### Density of states near the Fermi level and mean nearest-neighbour distance in a set of films that contain molybdenum

The 11 films that contain molybdenum in the table below are compared by their density of states near the Fermi level and mean nearest-neighbour distance, which were computed with the unnamed plane-wave code at the r2SCAN level.

```
crystal        crystal structure    film  DOS within 0.2 eV of the Fermi level (states/eV per atom)  mean nearest-neighbour distance (Å)
Ru3Mo(0001)             P6_3/mmc  12.9 Å                                                        0.9                               2.5805
TiTa4Mo5(110)             P4/mmm   9.0 Å                                                        0.9                               2.7063
TaWMo2(010)                 Cmm2   4.6 Å                                                        1.0                               2.5718
MoB2(11-20)               P6/mmm  10.6 Å                                                        0.5                               1.9421
ZrMoN2(11-20)              P-6m2   6.0 Å                                                        0.8                               2.0578
WMoSi4(100)                 Cmmm   9.1 Å                                                        0.4                               2.5276
W4Mo(0001)                  R-3m   9.1 Å                                                        0.7                               2.5794
RuMo(11-20)              WC type   6.8 Å                                                        1.1                               2.5825
WMoN2(110)                  Pmm2   9.1 Å                                                        0.6                               2.0945
Ti2MoGe2(100)             P4/mbm  13.2 Å                                                        0.7                               2.5597
Ba2MoO4(001)              I4/mmm   6.7 Å                                                        0.5                               2.2507
```

The mean nearest-neighbour distance ranges from 1.9421 Å for MoB2(11-20), which has the smallest mean nearest-neighbour distance, up to 2.7063 Å for TiTa4Mo5(110), which has the largest mean nearest-neighbour distance. There is a tendency in the table for a higher density of states near the Fermi level to go together with a larger mean nearest-neighbour distance, even if not every crystal fits it. When ZrMoN2(11-20) and WMoSi4(100) are compared, the tendency is reversed: ZrMoN2(11-20) has the higher density of states near the Fermi level, 0.8 states/eV per atom against 0.4 states/eV per atom, yet its mean nearest-neighbour distance is smaller, 2.0578 Å against 2.5276 Å.